# Formation energy and band gap for a set of crystals of space group Cmc2_1

PBE calculations performed in Quantum ESPRESSO provide the formation energy and band gap of the 11 crystals of space group Cmc2_1 collected here. The mean atomic mass is not a result of the calculations but follows directly from the chemical formula.

<table>
<tr><th>crystal</th><th>formation energy (eV/atom)</th><th>mean atomic mass (u)</th><th>band gap (eV)</th></tr>
<tr><td>WP2</td><td>-0.4010</td><td>81.93</td><td>0.000</td></tr>
<tr><td>GeSnSe2</td><td>-0.3191</td><td>87.32</td><td>0.322</td></tr>
<tr><td>HfSiTe4</td><td>-0.4239</td><td>119.50</td><td>0.468</td></tr>
<tr><td>TaTlO4</td><td>-1.8903</td><td>74.89</td><td>0.793</td></tr>
<tr><td>K2S3</td><td>-0.8072</td><td>34.88</td><td>1.266</td></tr>
<tr><td>LaAsO4</td><td>-2.1379</td><td>46.30</td><td>1.903</td></tr>
<tr><td>TaInO4</td><td>-2.2314</td><td>59.96</td><td>2.137</td></tr>
<tr><td>TaGaO4</td><td>-2.2416</td><td>52.44</td><td>2.440</td></tr>
<tr><td>TaAlO4</td><td>-2.6937</td><td>45.32</td><td>3.381</td></tr>
<tr><td>Si2N2O</td><td>-1.6348</td><td>20.04</td><td>4.868</td></tr>
<tr><td>SrMgF4</td><td>-3.7519</td><td>31.32</td><td>6.715</td></tr>
</table>

A larger band gap is, for most entries, accompanied by a lower formation energy. Si2N2O and TaInO4 run counter to this tendency. With 4.868 eV, Si2N2O has a larger band gap than TaInO4 with 2.137 eV, but a higher formation energy: -1.6348 eV/atom compared with -2.2314 eV/atom. Replacing one element successively by those below it in its group lowers the band gap at each step (TaAlO4 3.381 eV, TaGaO4 2.440 eV, TaInO4 2.137 eV, TaTlO4 0.793 eV).